Calculated minimum direct gaps for crystals that contain strontium

Using FLEUR with PBEsol, the minimum direct gaps were calculated for 16 crystals that contain strontium. The table shows the results. The crystal structures were relaxed beforehand with PBE, a different method from the one used for these values. One column is not a calculated result: the mean atomic mass, which is fixed by the formula.

| crystal | structure | minimum direct gap (eV) | mean atomic mass (u) |
|---|---|---|---|
| SrCuBiS3 | Cmcm | 1.490 | 76.05 |
| SrH2 | fluorite | 2.685 | 29.88 |
| SrLi3GaTe4 | P-43m | 0.641 | 76.51 |
| SrF2 | rutile | 6.181 | 41.87 |
| KSrCl3 | P4/mbm | 4.632 | 46.61 |
| SrHfTiPbO6 | Pmmm | 2.399 | 61.72 |
| SrF2 | fluorite | 6.748 | 41.87 |
| SrLi3InTe4 | P-43m | 0.887 | 81.52 |
| Sr2BrN | R-3m | 1.876 | 67.29 |
| SrTi2PbO6 | P4mm | 2.409 | 48.65 |
| SrZrO3 | Imma | 3.608 | 45.37 |
| SrMgF4 | P4/mmm | 5.680 | 31.32 |
| SrF2 | Pnma | 6.763 | 41.87 |
| Sr2IN | R-3m | 1.852 | 79.04 |
| Sr2In2O5 | Ima2 | 0.912 | 53.88 |
| Sr2NCl | R-3m | 1.879 | 56.17 |

In most cases, a crystal with a higher mean atomic mass has a smaller minimum direct gap. Compare SrF2 (rutile) with SrH2. The mean atomic mass of SrF2 (rutile) is higher (41.87 u against 29.88 u), while its minimum direct gap is larger (6.181 eV against 2.685 eV). A mean minimum direct gap of 6.343 eV is found for the 4 crystals that contain fluorine, and one of 2.106 eV for the others. Of all the crystals listed, SrF2 (Pnma) has the largest minimum direct gap (6.763 eV) and SrLi3GaTe4 the smallest (0.641 eV).